The table below lists the calculated mean nearest-neighbour distance, density of states near the Fermi level and degree of spin polarisation near the Fermi level of 9 crystals of space group R3m. All values were obtained with PBEsol in the unnamed code.

```
crystal     mean nearest-neighbour distance (Å)  DOS within 0.2 eV of the Fermi level (states/eV per atom)  degree of spin polarisation (%)
Co3Ni3Ru                                  2.450                                                       1.34                             52.7
TiCrCN                                    2.046                                                       0.76                             42.4
HfTi2Cr2N5                                2.090                                                       0.41                              9.8
Li4In2CoCu                                2.634                                                       0.53                             15.9
Hf2Nb2CrC5                                2.199                                                       0.43                             22.9
Fe2CoNi2                                  2.465                                                       1.14                             56.6
Li4In2CoAu                                2.641                                                       0.53                             18.8
Al5CoNi                                   2.533                                                       0.46                              9.3
CoCu2Pt2                                  2.572                                                       0.77                             53.4
```

When the crystals are compared pairwise, the one with the higher degree of spin polarisation near the Fermi level mostly has the higher density of states near the Fermi level too. An exception is found in Hf2Nb2CrC5 and Li4In2CoCu. The degree of spin polarisation near the Fermi level is 22.9 % for Hf2Nb2CrC5 and 15.9 % for Li4In2CoCu, so Hf2Nb2CrC5 has the higher degree of spin polarisation near the Fermi level, while its density of states near the Fermi level, 0.43 states/eV per atom, is lower than that of Li4In2CoCu, 0.53 states/eV per atom. Although Co3Ni3Ru and CoCu2Pt2 are very close in degree of spin polarisation near the Fermi level, at 52.7 % and 53.4 %, their values of the density of states near the Fermi level, 1.34 states/eV per atom and 0.77 states/eV per atom, are clearly apart.